# Outward shift of the neighbours, defect formation energy and maximum shift of a host atom for a set of oxygen vacancies

Calculations with r2SCAN in the unnamed plane-wave code supply the outward shift of the neighbours, defect formation energy and maximum shift of a host atom of 11 oxygen vacancies, and these values make up the table below.

| crystal | crystal structure | defect | mean outward shift of neighbours (Å) | defect formation energy (eV) | max. shift of a host atom (Å) |
|---|---|---|---|---|---|
| Hf2CO | R-3m | O vacancy, cell of 27 atoms | -0.031 | 4.699 | 0.09 |
| BaSrTa2O6 | P4/mmm | O vacancy (site 2 of 3), cell of 29 atoms | -0.112 | 6.713 | 0.11 |
| SrW4O12 | Im-3m | O vacancy, cell of 33 atoms | 0.077 | 5.870 | 0.17 |
| Ba2LaNbO6 | C2/m | O vacancy (4-fold site), cell of 39 atoms | 0.078 | 6.697 | 0.23 |
| Ti2NbWO8 | Pm | O vacancy (site 4 of 8), cell of 23 atoms | 0.019 | 5.698 | 0.23 |
| GaInO3 | C2/m | O vacancy (site 1 of 3), cell of 29 atoms | -0.237 | 4.345 | 0.24 |
| MgZnSn2O6 | R3 | O vacancy (site 1 of 2), cell of 39 atoms | 0.028 | 4.282 | 0.25 |
| MgZnO2 | P3m1 | O vacancy (next to 4 Zn), cell of 31 atoms | -0.176 | 4.249 | 0.27 |
| Zn3CdO4 | P3m1 | O vacancy (site 2 of 4), cell of 31 atoms | -0.139 | 4.293 | 0.31 |
| BaTiO3 | Cmm2 | O vacancy (5-fold site), +2.4% biaxial strain in the (110) plane, cell of 39 atoms | 0.355 | 5.961 | 0.35 |
| Lu3GaO6 | R-3 | O vacancy (site 1 of 2), cell of 39 atoms | -0.064 | 6.237 | 0.60 |

The largest maximum shift of a host atom in the table belongs to the O vacancy in Lu3GaO6 (0.60 Å), the smallest to the O vacancy in Hf2CO (0.09 Å). In this table, the defect formation energy and the maximum shift of a host atom show no clear relation to each other.

The defects are taken to be neutral, and their energies refer to atoms exchanged with the pure elements.